The mean nearest-neighbour distance and in-plane Young's modulus given here for 9 sheets that contain gallium are calculated values, obtained with PET-OMat-S in UPET 0.3.1.

<table>
<tr><th>crystal</th><th>mean nearest-neighbour distance (Å)</th><th>in-plane Young's modulus (N/m)</th></tr>
<tr><td>GaInTe3</td><td>2.75</td><td>45</td></tr>
<tr><td>Ga2TeSe</td><td>2.54</td><td>59</td></tr>
<tr><td>GaInSe3</td><td>2.53</td><td>66</td></tr>
<tr><td>GaInCl6</td><td>2.43</td><td>21</td></tr>
<tr><td>GaCl3</td><td>2.40</td><td>28</td></tr>
<tr><td>AlGaSeS</td><td>2.39</td><td>67</td></tr>
<tr><td>GaInS3</td><td>2.38</td><td>83</td></tr>
<tr><td>Li3AlGa2S6</td><td>2.34</td><td>42</td></tr>
<tr><td>Li3Ga2FeS6</td><td>2.34</td><td>33</td></tr>
</table>

No clear relation between the in-plane Young's modulus and the mean nearest-neighbour distance is apparent in this table.